### The maximum shift of a host atom and density of states near the Fermi level of point defects in crystals that contain niobium

For 8 point defects in crystals that contain niobium we have calculated the maximum shift of a host atom and density of states near the Fermi level with GFN1-xTB, using tblite, and the results are collected in the following table.

| crystal | crystal structure | defect | max. shift of a host atom (Å) | DOS within 0.4 eV of the Fermi level (states/eV per atom) |
|---|---|---|---|---|
| NbWMo2S8 | Pmm2 | W interstitial, cell of 25 atoms | 2.88 | 0.31 |
| Nb3S4 | P6_3/m | C interstitial, cell of 29 atoms | 0.69 | 0.73 |
| NbWSeS3 | – | W vacancy, sheet, cell of 35 atoms | 0.43 | 0.54 |
| Nb5Se4 | I4/m | Nb vacancy (12-fold site), cell of 26 atoms | 0.22 | 1.39 |
| NbS2 | – | S-on-Nb antisite, sheet, cell of 36 atoms | 0.17 | 0.77 |
| NbW2S6 | – | S-on-W antisite (site 1 of 2), sheet, cell of 27 atoms | 0.12 | 0.50 |
| NbMoS4 | P-6m2 | Mo-on-Nb antisite, cell of 24 atoms | 0.08 | 0.39 |
| NbWS4 | – | W-on-Nb antisite, sheet, cell of 36 atoms | 0.06 | 0.51 |

The maximum shift of a host atom is largest for the W interstitial in NbWMo2S8, where it reaches 2.88 Å, and smallest for the W-on-Nb antisite in NbWS4, where it comes to 0.06 Å. Within this set of crystals, the maximum shift of a host atom and the density of states near the Fermi level vary without any clear connection between them.